The table contains 8 films with (001) faces together with their density of states near the Fermi level and work function, which were calculated with BLYP in SIESTA.

<table>
<tr><th>crystal</th><th>film</th><th>DOS within 0.2 eV of the Fermi level (states/eV per atom)</th><th>work function (eV)</th></tr>
<tr><td>RuO2(001)</td><td>8 Å, Ru at the surface</td><td>0.507</td><td>4.2</td></tr>
<tr><td>NiCu3Ag(001)</td><td>11 Å, Ag at the surface</td><td>0.464</td><td>3.8</td></tr>
<tr><td>NiCu4(001)</td><td>11 Å, Cu at the surface</td><td>0.480</td><td>4.1</td></tr>
<tr><td>Ti2Ru3O10(001)</td><td>8 Å, Ti at the surface</td><td>0.516</td><td>4.6</td></tr>
<tr><td>FeNiCu3(001)</td><td>11 Å, Fe at the surface</td><td>0.725</td><td>3.4</td></tr>
<tr><td>AlNiCu3(001)</td><td>11 Å, Al at the surface</td><td>0.445</td><td>3.8</td></tr>
<tr><td>Nb2Ru3O10(001)</td><td>8 Å, Nb at the surface</td><td>0.261</td><td>5.2</td></tr>
<tr><td>Ir2Ru3O10(001)</td><td>8 Å, Ir at the surface</td><td>0.855</td><td>4.4</td></tr>
</table>

The density of states near the Fermi level ranged from 0.261 states/eV per atom for Nb2Ru3O10(001) to 0.855 states/eV per atom for Ir2Ru3O10(001). I looked for a link between density of states near the Fermi level and work function but found none that was clear in these data.